The following table holds 9 crystals of space group P6_3/mmc together with their elastic constant C33, minimum optical phonon frequency, maximum zone-centre phonon frequency without LO shift and lattice parameter a, all calculated by me with PET-OMat-S+D3(BJ) in UPET.

```
crystal  C33 (GPa)  min. optical phonon at Γ (cm⁻¹)  max. phonon at Γ, no LO shift (cm⁻¹)  a (Å)
WS2           60.1                            22.69                                   436  3.153
MoSe2         60.1                            24.96                                   349  3.277
WSe2          59.4                            22.13                                   305  3.279
InSe          39.5                            17.52                                   221  4.044
NaBeBi        57.4                            39.51                                   493  4.253
InTe          40.6                            16.99                                   202  4.328
CaReH9        92.8                           −36.04                                  2113  4.788
CsHgSb        24.0                            26.35                                   125  4.891
SrReH9        86.6                            61.93                                  2145  4.936
```

Crystals with a higher elastic constant C33 mostly have a higher maximum zone-centre phonon frequency without LO shift as well. Not every pair follows this. For MoSe2 the elastic constant C33 is 60.1 GPa and for NaBeBi it is 57.4 GPa, so MoSe2 has the higher elastic constant C33, yet the maximum zone-centre phonon frequency without LO shift of MoSe2, 349 cm⁻¹, is lower than that of NaBeBi, 493 cm⁻¹. Among these crystals, the elastic constant C33 of CaReH9 is highest, at 92.8 GPa, while that of CsHgSb is lowest, at 24.0 GPa.

The phonon frequencies in the table include a negative value. By convention this denotes an imaginary frequency, and an imaginary frequency shows that the structure is not stable as given.